# Refractive index at 193 nm, refractive index at 589 nm and extinction coefficient at 193 nm for a set of crystals of space group P4/mmm

Listed below are 7 crystals of space group P4/mmm with their refractive index at 193 nm, refractive index at 589 nm and extinction coefficient at 193 nm. The values were calculated in VASP at the r2SCAN (shifted to the HSE06 gap) level.

| crystal | refractive index at 193 nm | refractive index at 589 nm | extinction coefficient at 193 nm |
|---|---|---|---|
| Ca6SiSnO2 | 1.1 | 2.958 | 1.5 |
| Ba2ZrTiO6 | 2.2 | 2.219 | 0.6 |
| Ca2ZrTiO6 | 2.0 | 2.117 | 0.7 |
| Ba2ZrHfO6 | 2.7 | 2.046 | 0.5 |
| SrCaZr2O6 | 2.8 | 1.997 | 0.5 |
| Sr2SiGeO6 | 2.0 | 1.922 | 0.2 |
| SrCaSn2O6 | 2.2 | 1.886 | 0.2 |

No crystal in the table had a refractive index at 589 nm above that of Ca6SiSnO2, which was 2.958, or below that of SrCaSn2O6, which was 1.886. Where the extinction coefficient at 193 nm was higher, the refractive index at 589 nm was usually higher too.

Ca2ZrTiO6 and Ba2ZrTiO6 went against this. With an extinction coefficient at 193 nm of 0.7, Ca2ZrTiO6 exceeded Ba2ZrTiO6, at 0.6, yet the refractive index at 589 nm of Ca2ZrTiO6 was 2.117 and thus lower than the 2.219 of Ba2ZrTiO6. Of the crystals in the table, 3 contain strontium. Their refractive index at 589 nm averaged 1.935, whereas the others averaged 2.335.